### Crystals that contain niobium: maximum atomic spin moments

The table below gives the maximum atomic spin moments of 8 crystals that contain niobium, calculated with HSE06 in the unnamed code. Structural relaxation was carried out separately, with PBEsol, before the present calculations were run. The mean atomic mass is not a calculated result but follows directly from the chemical formula.

```
crystal        structure  mean atomic mass (u)  max. spin moment of an atom (μB)
NbVSe4            P2_1/c                 76.62                             1.815
NbVAs2Cl2           P2/m                 60.77                             2.072
NbRu2PbO6         P4/mmm                 59.82                             0.764
TiNb2VS8              Cm                 45.09                             1.544
NbCrN2              Imma                 43.23                             2.504
NbCrN2             Fd-3m                 43.23                             2.367
ZrTi2NbGe4O16       I222                 34.43                             0.219
Ti2NbVO8              P1                 30.63                             1.446
```

There is no evident trend linking the maximum atomic spin moment to the mean atomic mass across these entries. In terms of maximum atomic spin moment, NbCrN2 (Imma) (2.504 μB) and ZrTi2NbGe4O16 (0.219 μB) mark the two ends of the range.

Comparing NbVAs2Cl2 with NbRu2PbO6 shows that similar mean atomic masses (60.77 u, 59.82 u) can coexist with quite different maximum atomic spin moments (2.072 μB, 0.764 μB). The 3 crystals that contain oxygen have a mean maximum atomic spin moment of 0.810 μB, against 2.060 μB for the rest.